Here we look at 6 films that contain gallium. For each one, vdW-DF-cx calculations in VASP gave the electron affinity, ionisation energy and band gap shown in the table. The crystal structures were relaxed beforehand with another method, PBE.

```
crystal            crystal structure    film  electron affinity (eV)  ionisation energy (eV)  band gap (eV)
CsGaS2(001)                     C2/c  11.0 Å                     2.7                     5.3           2.56
BaGaCuP2(100)                  I-4m2   7.9 Å                     3.5                     3.8           0.25
AlGaTlP3(010)                   Imm2   4.0 Å                     4.0                     5.4           1.34
AlGa2As3(010)                   Imm2  18.3 Å                     4.2                     5.2           0.91
GaN(110)                 zinc blende   4.8 Å                     4.5                     5.7           1.16
AlGa2Sb2As(11-20)               P3m1   6.5 Å                     4.8                     4.9           0.20
```

As a rule, the larger the band gap, the higher the ionisation energy, though not without exceptions. An exception is CsGaS2(001): its band gap is larger than that of GaN(110) (2.56 eV against 1.16 eV), yet its ionisation energy is lower (5.3 eV against 5.7 eV).